Table of calculated net spin moments per atom for crystals that contain vanadium

For 12 crystals that contain vanadium, the net spin moments per atom were calculated with PBE. The calculations were performed with FLEUR MaX-R8.1, and the results are collected in the table. The crystal structures were relaxed beforehand with PBEsol. The mean atomic mass is given for reference and is derived from the chemical formula alone.

| crystal | net moment per atom (μB) | mean atomic mass (u) |
|---|---|---|
| HfV (WC type) | 0.54 | 114.7 |
| V2CuSe4 (spinel) | 0.44 | 68.8 |
| ScVAs2 (R-3m) | 0.41 | 61.4 |
| Zr2VN (P6_3/mmc) | 0.32 | 61.8 |
| HfV3O8 (P-4m2) | 0.25 | 38.3 |
| TiNbV2O8 (Immm) | 0.25 | 30.9 |
| VMn2Sn (Heusler) | 0.24 | 69.9 |
| V2Mn3Ga2Co (R3m) | 0.23 | 58.1 |
| TaVTe4 (P2/m) | 0.23 | 123.7 |
| HfVGe2 (P4/mmm) | 0.18 | 93.7 |
| V2SnPbO6 (Fm-3m) | 0.07 | 52.4 |
| VSe (Cmcm) | 0.00 | 65.0 |

With 0.54 μB, HfV has the largest net spin moment per atom of all crystals in the table, whereas the net spin moment per atom of VSe is smallest, at 0.00 μB. For the crystals in the table, the mean atomic mass gives no clear indication of the net spin moment per atom.